**Calculated distance to the site's neighbours and substitution energy of point defects in crystals that contain aluminium**

So far I have finished 9 point defects in crystals that contain aluminium. The table shows their distance to the site's neighbours and substitution energy, all calculated with PET-OMAD-S in UPET.

| crystal | crystal structure | defect | mean distance to neighbours (Å) | substitution energy (eV) |
|---|---|---|---|---|
| Sc9Al3O2 | P-3m1 | Zn-doped, cell of 28 atoms | 3.0743 | 0.433 |
| ZrAl3 | I4/mmm | W-doped, cell of 32 atoms | 2.8273 | 2.100 |
| LiZrAlPd | F-43m | Na-doped, cell of 32 atoms | 2.8010 | 1.567 |
| Al2Ga5Sb7 | Imm2 | In-doped, cell of 28 atoms | 2.7889 | 0.150 |
| Al3Cu | C2/m | B-doped, cell of 36 atoms | 2.6886 | 1.847 |
| Al2CdSe4 | I4_1/amd | Hg-doped, cell of 28 atoms | 2.6088 | 0.698 |
| Al2GaAs2P | Cm | Se-doped, cell of 36 atoms | 2.5336 | -0.277 |
| AlCo2Si2 | P-3m1 | In-doped, cell of 45 atoms | 2.4615 | 2.109 |
| AlGa2P3 | P3m1 | Zn-doped, cell of 24 atoms | 2.3386 | 0.852 |

I find the largest distance to the site's neighbours for Zn-doped Sc9Al3O2, at 3.0743 Å, and the smallest distance to the site's neighbours for Zn-doped AlGa2P3, at 2.3386 Å. I looked for a trend between substitution energy and distance to the site's neighbours but found none that is clear in these data. Averaged over the 3 crystals that contain gallium, the distance to the site's neighbours is 2.5537 Å. For the rest it is 2.7436 Å. The defects are neutral, and their energies are for atoms exchanged with the pure elements.